Computed band gap and shear modulus for crystals of three elements

The table below lists the band gap and shear modulus of 8 crystals of three elements, as calculated with LDA in CP2K.

```
crystal,band gap (eV),shear modulus (GPa)
Al4As3P (P3m1),1.62,42.90
ZnCd2Te3 (P3m1),0.71,17.64
Cd2TeS (P-4m2),0.36,15.88
In2TeSe (P6_3mc),0.00,13.37
KHgSb (P6_3/mmc),0.00,16.69
Al3As2P (P3m1),1.34,44.86
InCuBr4 (P2/m),0.22,10.69
Ca4P2O (I4/mmm),1.03,49.04
```

As a rule, though not without exceptions, the crystals with the larger band gap are also those with the higher shear modulus. The tendency is not followed by Al4As3P and Ca4P2O. Here Al4As3P has the larger band gap, 1.62 eV compared with 1.03 eV, while its shear modulus of 42.90 GPa is lower than the value of 49.04 GPa for Ca4P2O. Separating the 3 crystals that contain phosphorus from the rest gives mean band gaps of 1.33 eV and 0.26 eV, respectively.